### How crystals that contain oxygen compare in band gaps

For 8 crystals that contain oxygen, we calculate the band gaps with PBEsol, running the calculations in Quantum ESPRESSO 7.5, and collect the results in the table below. Before these calculations, r2SCAN relaxes the crystal structures. One column, the mean atomic mass, stands apart: the formula determines it, not the calculations.

```
crystal  structure  mean atomic mass (u)  band gap (eV)
TiO2          Pbcn                  26.6           2.59
Ge3N2O3     Cmc2_1                  36.7           1.45
Zr3N2O3     Cmc2_1                  43.7           2.78
HfSiO4      I4_1md                  45.1           3.39
WMoO6       P4/mmm                  47.0           0.21
Zr3HfO8       C222                  48.3           3.97
SrCu2O2   I4_1/amd                  49.3           1.76
HfWO5       Pmn2_1                  63.2           0.94
```

No crystal here has a band gap above that of Zr3HfO8, 3.97 eV, and none falls below that of WMoO6, 0.21 eV. This set of crystals reveals no clear connection between the band gap and the mean atomic mass.